Entries: 12 crystals that contain caesium. Columns: minimum direct gaps, as calculated with G0W0@LDA in ABINIT 10.8.3. Structures were relaxed beforehand with r2SCAN. The mean atomic mass is not a calculated result. It follows from the formula.

| crystal | minimum direct gap (eV) | mean atomic mass (u) |
|---|---|---|
| CsPbI2Br (P4/mmm) | 2.27 | 134.76 |
| CsI (CsCl type) | 5.67 | 129.91 |
| CsGeI3 (cubic perovskite) | 1.06 | 117.25 |
| CsPbBr2Cl (P4/mmm) | 2.76 | 107.07 |
| CsBr (CsCl type) | 6.54 | 106.41 |
| CsPbCl3 (cubic perovskite) | 3.40 | 89.29 |
| CsNaSe (half-Heusler) | 3.00 | 78.29 |
| CsCdCl3 (cubic perovskite) | 4.27 | 70.33 |
| CsLi2Sb (Heusler) | 1.75 | 67.14 |
| CsGeCl3 (cubic perovskite) | 1.87 | 62.38 |
| CsK2P (Heusler) | 1.98 | 60.52 |
| CsCaF3 (cubic perovskite) | 10.57 | 46.00 |

The minimum direct gap ranges from 1.06 eV for CsGeI3 to 10.57 eV for CsCaF3. In this set, the minimum direct gap does not follow the mean atomic mass in any clear way.